### Single layers: ionisation energy and minimum direct gap

The table lists the ionisation energy and minimum direct gap of 10 single layers, calculated with PBE0@PBE in GPAW. Structures: relaxed with PBEsol before these calculations.

\begin{tabular}{lrr}
\hline
crystal & ionisation energy (eV) & minimum direct gap (eV) \\
\hline
AlBSb2 & 5.390 & 2.1 \\
Bi2Te3 & 5.951 & 2.4 \\
Sb2S3 & 6.021 & 2.6 \\
WMoS4 & 6.400 & 3.1 \\
Sb2O3 & 6.809 & 4.8 \\
CdI2 & 7.287 & 4.4 \\
InI3 & 7.319 & 3.6 \\
CaHI & 7.472 & 6.1 \\
PbBr2 & 7.899 & 4.8 \\
YCl3 & 9.760 & 7.5 \\
\hline
\end{tabular}

Of all entries, YCl3 has the highest ionisation energy, at 9.760 eV, while AlBSb2 has the lowest, at 5.390 eV. Crystals with a larger minimum direct gap mostly have a higher ionisation energy as well. Compare Sb2O3 and InI3: the minimum direct gap is 4.8 eV against 3.6 eV, so larger for Sb2O3, but the ionisation energy of Sb2O3, 6.809 eV, is lower than the 7.319 eV of InI3. The 3 crystals that contain antimony average 6.073 eV in ionisation energy, the others 7.441 eV.